## Table of change in volume per atom and distance to the site's neighbours for point defects in crystals that contain barium

Here are 12 point defects in crystals that contain barium. The columns show change in volume per atom and distance to the site's neighbours. These are calculated values. The method is PET-OMat-S, and the program is UPET 0.3.1.

| crystal | crystal structure | defect | change in volume (%) | mean distance to neighbours (Å) |
|---|---|---|---|---|
| BaF2 | fluorite | 12.5% Cs | 4.18 | 2.9618 |
| BaZnCuAs2 | I-4m2 | 20% Ni | -1.33 | 2.3567 |
| BaIn4Si3 | P4/mmm | 16.7% Ge | 1.01 | 2.9959 |
| BaHfGe2Cl | Cc | 12.5% Sn | 1.89 | 2.8846 |
| BaMg2Al2 | Cm | Ga-doped, cell of 30 atoms | -0.31 | 2.8250 |
| Ba3BPO3 | P6_3/mmc | Si-doped, cell of 48 atoms | 0.79 | 3.5307 |
| BaO | rock salt | Ca-doped, cell of 32 atoms | -2.07 | 2.6251 |
| BaN2 | C2/c | 25% Zr | -12.97 | 2.5809 |
| Ba2NbRuO6 | P4/mmm | 16.7% N | 1.14 | 2.0866 |
| Ba2TiSnO6 | Amm2 | 16.7% F | 10.70 | 2.3059 |
| BaTiH2Se2 | Pmm2 | P-doped, cell of 24 atoms | -1.20 | 2.7121 |
| BaAl2In2 | Imm2 | 10% Si | -0.30 | 2.7709 |

The change in volume per atom and the distance to the site's neighbours show no clear relation in this table. Ba2TiSnO6 with 16.7% F has the largest change in volume per atom in the table, at 10.70 %. BaN2 with 25% Zr has the smallest, at -12.97 %.